Below are calculated maximum atomic spin moment, density and volume per atom for 8 crystals that contain nickel. Method: PBEsol, program: VASP 6.6.1.

\begin{tabular}{lrrr}
\hline
crystal & max. spin moment of an atom (μB) & density (g/cm³) & volume per atom (Å³) \\
\hline
K2SrNiN6O12 (Fm-3) & 1.3 & 3.0 & 12.78 \\
KMgNiIO6 (P312) & 1.5 & 3.8 & 15.02 \\
NaNiO2 (P2\_1/c) & 0.7 & 4.8 & 9.78 \\
Sr2NiTeO6 (I4/m) & 1.5 & 6.2 & 12.27 \\
AlNiCu2Ag (Pm) & 0.2 & 8.2 & 13.02 \\
Fe4CoNi (Pm) & 2.5 & 8.6 & 10.94 \\
Fe3Ni2 (C2/m) & 2.5 & 8.7 & 10.90 \\
MnCoNi5Pd (P4/mmm) & 3.5 & 9.5 & 11.26 \\
\hline
\end{tabular}

As a rule, though with exceptions, the maximum atomic spin moment is larger where the density is higher. Compare AlNiCu2Ag and KMgNiIO6: AlNiCu2Ag has a density of 8.2 g/cm³ and KMgNiIO6 one of 3.8 g/cm³, so AlNiCu2Ag has the higher density. Its maximum atomic spin moment is smaller, though: 0.2 μB for AlNiCu2Ag, 1.5 μB for KMgNiIO6. The 4 crystals that contain oxygen have a mean maximum atomic spin moment of 1.2 μB, the others one of 2.2 μB. The maximum atomic spin moment runs from 0.2 μB for AlNiCu2Ag up to 3.5 μB for MnCoNi5Pd.